### Crystals of space group R-3m: density and mean nearest-neighbour distance

For 17 crystals of space group R-3m, density and mean nearest-neighbour distance were calculated with MS2, using VASP. The table gives the results.

<table>
<tr><th>crystal</th><th>density (g/cm³)</th><th>mean nearest-neighbour distance (Å)</th></tr>
<tr><td>AlRu</td><td>7.714</td><td>2.5660</td></tr>
<tr><td>Zr2CN</td><td>6.936</td><td>2.3152</td></tr>
<tr><td>Ag</td><td>10.626</td><td>2.8752</td></tr>
<tr><td>CuBiBr4</td><td>5.793</td><td>2.5362</td></tr>
<tr><td>Ta2WB6</td><td>12.562</td><td>1.9461</td></tr>
<tr><td>B6As</td><td>3.621</td><td>1.7784</td></tr>
<tr><td>Bi</td><td>10.192</td><td>3.0820</td></tr>
<tr><td>Sn4As3</td><td>6.812</td><td>2.7932</td></tr>
<tr><td>MgAl</td><td>2.216</td><td>2.9501</td></tr>
<tr><td>Tl4As3</td><td>9.786</td><td>2.8684</td></tr>
<tr><td>Sb</td><td>6.898</td><td>2.9325</td></tr>
<tr><td>SnPbTe2</td><td>7.499</td><td>3.1629</td></tr>
<tr><td>LiAlO2</td><td>3.457</td><td>1.9519</td></tr>
<tr><td>Ti5C2N3</td><td>5.212</td><td>2.1265</td></tr>
<tr><td>CsLaS2</td><td>4.283</td><td>3.0731</td></tr>
<tr><td>CuBiH4</td><td>7.616</td><td>1.8484</td></tr>
<tr><td>Ta2Nb3N5</td><td>11.117</td><td>2.1848</td></tr>
</table>

No clear link between mean nearest-neighbour distance and density appears here. Similar mean nearest-neighbour distance does not mean similar density. For Bi and CsLaS2, the mean nearest-neighbour distance is 3.0820 Å and 3.0731 Å, the density 10.192 g/cm³ and 4.283 g/cm³. Of all entries, SnPbTe2 shows the largest mean nearest-neighbour distance (3.1629 Å) and B6As the smallest (1.7784 Å).